In this section I turn to 10 sheets that contain selenium. Their effective hole mass, mean nearest-neighbour distance, band gap and energy above the bulk, as listed below, come from calculations with LDA that I carried out in CP2K 2026.2.

| crystal | form | hole mass (mₑ) | mean nearest-neighbour distance (Å) | band gap (eV) | energy above the bulk (J/m²) |
|---|---|---|---|---|---|
| Ga4Se3S | 2 layers | 2.408 | 2.39 | 1.59 | 0.15 |
| Al2SeS | 2 layers | 3.692 | 2.36 | 1.58 | 0.15 |
| Ga2SeS | 2 layers | 2.879 | 2.38 | 1.66 | 0.16 |
| GaInSe2 | 4 layers | 1.383 | 2.54 | 0.55 | 0.16 |
| SnSe2 | 3 layers | 0.884 | 2.70 | 0.54 | 0.21 |
| Sn3Se4S2 | 2 layers | 0.333 | 2.62 | 0.67 | 0.21 |
| MoSe2 | 5 layers | 0.770 | 2.51 | 0.81 | 0.24 |
| ZnSnSe2 | single layer | 0.220 | 2.53 | 1.09 | 0.25 |
| Zr3Se2S4 | single layer | 0.191 | 2.55 | 0.59 | 0.26 |
| Bi2Se3 | single layer | 0.612 | 2.87 | 0.82 | 0.29 |

No crystal in the table exceeds Al2SeS in effective hole mass (3.692 mₑ), and none falls below Zr3Se2S4 (0.191 mₑ). Looking down the table, I see that the crystals with a larger effective hole mass mostly show a lower energy above the bulk. A counterexample: Bi2Se3 (effective hole mass 0.612 mₑ, energy above the bulk 0.29 J/m²) and ZnSnSe2 (effective hole mass 0.220 mₑ, energy above the bulk 0.25 J/m²). The effective hole mass of Bi2Se3 is larger, yet its energy above the bulk is higher. I have separated the 3 crystals that contain gallium from the rest. Their mean effective hole mass is 2.223 mₑ, against 0.957 mₑ for the others.